### Results for point defects in crystals that contain mercury: distance to the site's neighbours, change in volume per atom and density of states near the Fermi level

Below are 15 point defects in crystals that contain mercury, each with its distance to the site's neighbours, change in volume per atom and density of states near the Fermi level as calculated with r2SCAN in the unnamed plane-wave code.

| crystal | crystal structure | defect | mean distance to neighbours (Å) | change in volume (%) | DOS within 0.4 eV of the Fermi level (states/eV per atom) |
|---|---|---|---|---|---|
| Ag5HgSn2 | Pm | 20% Pb | 3.29 | 13.17 | 0.355 |
| HgPt2Se3 | P-3m1 | In-doped, cell of 36 atoms | 2.68 | 1.88 | 0.182 |
| LaHg2 | P6/mmm | Sr-doped, −3% biaxial strain in the (0001) plane, cell of 36 atoms | 3.53 | 0.86 | 0.702 |
| LaHg | P4/mmm | 25% Cd, +3% biaxial strain in the (001) plane | 3.62 | 0.67 | 1.094 |
| Ac4LiHgGe2 | R-3m | 6.25% Ba | 3.46 | 0.32 | 0.781 |
| HgPt5P | P4/mmm | Ir-doped, cell of 28 atoms | 2.87 | -0.24 | 0.509 |
| SrHg | CsCl type | Ag-doped, cell of 32 atoms | 3.42 | -0.28 | 0.657 |
| Ag2HgSnTe2Se2 | Fmm2 | In-doped, cell of 32 atoms | 2.71 | -0.44 | 0.238 |
| HgReO3 | cubic perovskite | Ga-doped, cell of 40 atoms | 1.98 | -0.51 | 0.480 |
| HgGeSb2 | R3m | Sn-doped, cell of 28 atoms | 2.77 | -0.51 | 0.303 |
| Cd5HgO6 | C2/m | Ga-doped, cell of 36 atoms | 2.07 | -0.85 | 0.038 |
| LiHg3 | P6_3/mmc | 16.7% Mg, +1.2% biaxial strain in the (0001) plane | 3.12 | -1.03 | 0.276 |
| Ti4HgPbC2 | P-6m2 | Ga-doped, cell of 32 atoms | 3.05 | -1.70 | 0.440 |
| InHg | R-3m | 4% Si, +2.4% biaxial strain in the (0001) plane | 2.83 | -1.98 | 0.393 |
| KHg2 | Imma | Sr-doped, cell of 24 atoms | 3.79 | -2.07 | 0.485 |

Ga-doped Cd5HgO6 marks the lower end of the density of states near the Fermi level values with 0.038 states/eV per atom, and LaHg with 25% Cd the upper end with 1.094 states/eV per atom. Where the density of states near the Fermi level is higher, the distance to the site's neighbours is mostly larger too.

Ga-doped HgReO3 departs from this tendency: its density of states near the Fermi level is higher than that of LiHg3 with 16.7% Mg (0.480 states/eV per atom against 0.276 states/eV per atom), yet its distance to the site's neighbours is smaller (1.98 Å against 3.12 Å). The comparison of Ac4LiHgGe2 with 6.25% Ba with Sr-doped KHg2 gives another counterexample. Although Ac4LiHgGe2 with 6.25% Ba has the higher density of states near the Fermi level of the two (0.781 states/eV per atom against 0.485 states/eV per atom), its distance to the site's neighbours is smaller than that of Sr-doped KHg2, at 3.46 Å against 3.79 Å. For Ga-doped HgReO3 and Sr-doped KHg2, the distance to the site's neighbours differs clearly (1.98 Å and 3.79 Å), although the density of states near the Fermi level is nearly the same (0.480 states/eV per atom and 0.485 states/eV per atom).